# Computed band gap, formation energy and mean nearest-neighbour distance for a set of crystals of four elements

This table contains 8 crystals of four elements. For each, the band gap, formation energy and mean nearest-neighbour distance were calculated with r2SCAN+D3(BJ)-ATM+SOC in the unnamed code.

| crystal | structure | band gap (eV) | formation energy (eV/atom) | mean nearest-neighbour distance (Å) |
|---|---|---|---|---|
| Zn3Be3TeSe5 | Cm | 2.28 | −0.75 | 2.3100 |
| Al4Te2SeS | P3m1 | 1.14 | −0.62 | 2.5173 |
| ZnBeTeSe | P1 | 1.95 | −0.61 | 2.3614 |
| Zn3Be3Te4Se2 | P1 | 2.12 | −0.57 | 2.3760 |
| In4Te2SeS | P3m1 | 0.30 | −0.54 | 2.7113 |
| Ga4Te2SeS | P3m1 | 0.36 | −0.53 | 2.4812 |
| CdCu2GeTe4 | I-42m | 0.00 | −0.20 | 2.6017 |
| CdAg2GeTe4 | I-42m | 0.00 | −0.18 | 2.6847 |

In most cases, a larger band gap goes with a smaller mean nearest-neighbour distance. Compared with CdCu2GeTe4, In4Te2SeS has a larger band gap (0.30 eV against 0.00 eV) but a mean nearest-neighbour distance that is larger (2.7113 Å against 2.6017 Å). This pair runs against the tendency. The mean nearest-neighbour distance is largest for In4Te2SeS, at 2.7113 Å, and smallest for Zn3Be3TeSe5, at 2.3100 Å.

Some of these crystals exist only on paper. Calculations like these do not show which of them can be made.